The table lists the effective electron mass and band gap of 19 crystals that contain selenium, calculated with LDA in GPAW. Structures were not relaxed with the method used here but earlier, with r2SCAN+D3(BJ). The mean atomic mass is not a result of the calculations. It follows directly from the formula. Band gaps calculated with LDA are usually smaller than measured ones.

```
crystal            mean atomic mass (u)  electron mass (mₑ)  band gap (eV)
PtSnSe2S2 (P2/m)                  89.31                0.52            0.6
ZrSeS (C2/m)                      67.42                0.57            0.5
Ga3InSe3S (P3m1)                  74.12                0.12            0.5
Sb4Se3S3 (Pm)                     82.01                0.39            0.8
Hg4Se3S (Cc)                     133.92                0.28            1.0
Ga4Se3S (Cm)                      68.48                0.13            0.9
W3MoTe3SeS4 (Pm)                 103.12                0.54            0.6
Pt2SnSe3S3 (P3m1)                 93.55                0.45            0.3
In4Se3S (P1)                      91.03                0.23            0.9
In4Se3S (C2/m)                    91.03                0.07            0.3
Ga2TeSe (P3m1)                    86.50                0.11            0.4
WSeS (P-3m1)                      98.29                0.52            0.8
GeSe2 (Ibam)                      76.86                0.47            0.7
Hg4SeS3 (Pm)                     122.19                0.42            1.0
Sn3Se5S (P31m)                    87.01                0.31            0.6
WTeSe (P6_3mc)                   130.14                0.46            0.8
SnSeS (P6_3mc)                    76.58                0.32            0.6
Hf3Se5S (P31m)                   106.93                0.46            0.5
AlSe (C2/m)                       52.98                0.42            1.1
```

ZrSeS has the largest effective electron mass in the table, 0.57 mₑ, and In4Se3S (C2/m) the smallest, 0.07 mₑ. In this table, no clear link between the mean atomic mass and the effective electron mass can be seen.